The table below lists the elastic constant C44, elastic constant C11 and mean nearest-neighbour distance of 7 crystals with the antifluorite structure that contain silicon, all calculated with SevenNet-l3i5 in SevenNet.

| crystal | C44 (GPa) | C11 (GPa) | mean nearest-neighbour distance (Å) |
|---|---|---|---|
| Ba2Si | 5.2 | 46.68 | 3.4965 |
| Sr2Si | 11.4 | 57.31 | 3.3299 |
| Ca2Si | 15.4 | 68.88 | 3.1050 |
| Mg2Si | 24.9 | 90.84 | 2.7542 |
| Pt2Si | 28.8 | 217.93 | 2.4863 |
| Ni2Si | 54.9 | 205.75 | 2.3005 |
| Co2Si | 69.9 | 285.46 | 2.2728 |

Co2Si has the smallest mean nearest-neighbour distance in the set, 2.2728 Å, while that of Ba2Si is the largest, at 3.4965 Å. Every crystal that ranks higher in elastic constant C44 ranks lower in mean nearest-neighbour distance, without a single exception.